Computed density of states near the Fermi level, volume per atom and density for crystals that contain silver

For 16 crystals that contain silver, the density of states near the Fermi level, volume per atom and density were calculated with PBEsol in Quantum ESPRESSO 7.5 and are given below.

| crystal | structure | DOS within 0.2 eV of the Fermi level (states/eV per atom) | volume per atom (Å³) | density (g/cm³) |
|---|---|---|---|---|
| Al2CuAg | Heusler | 0.39 | 14.5 | 6.4 |
| Al2CuAg2 | R3m | 0.23 | 15.3 | 7.2 |
| Ag6AsP | P4/mmm | 0.33 | 16.6 | 9.4 |
| AlAgRe2 | P4/mmm | 0.85 | 14.7 | 14.4 |
| GaAg | CsCl type | 0.36 | 16.9 | 8.7 |
| Cs2AlAgH6 | Fm-3m | 0.04 | 14.0 | 4.8 |
| CdAg2Pb | F-43m | 0.35 | 20.8 | 10.7 |
| NaAgHgO2 | I4mm | 0.11 | 15.3 | 7.9 |
| CaHfAg2Sn4 | P4/mmm | 0.42 | 21.9 | 8.6 |
| Ag2PdSiO4 | I-4m2 | 0.32 | 11.7 | 7.4 |
| AlAgPtRh | Pmmm | 0.78 | 14.6 | 12.3 |
| AgSn | P4/mmm | 0.37 | 20.8 | 9.0 |
| MgAg | R-3m | 0.32 | 18.1 | 6.1 |
| LiAg2Sn | Heusler | 0.23 | 17.4 | 8.1 |
| AgBi | P4/mmm | 0.39 | 23.4 | 11.3 |
| In2Ag | I4/mcm | 0.40 | 21.7 | 8.6 |

Where the density is higher, the density of states near the Fermi level is usually higher too. Compare Ag6AsP and Al2CuAg: density 9.4 g/cm³ and 6.4 g/cm³, density of states near the Fermi level 0.33 states/eV per atom and 0.39 states/eV per atom. Despite the higher density, Ag6AsP has the lower density of states near the Fermi level. AlAgRe2 marks the upper end of the density range with 14.4 g/cm³, and Cs2AlAgH6 the lower end with 4.8 g/cm³.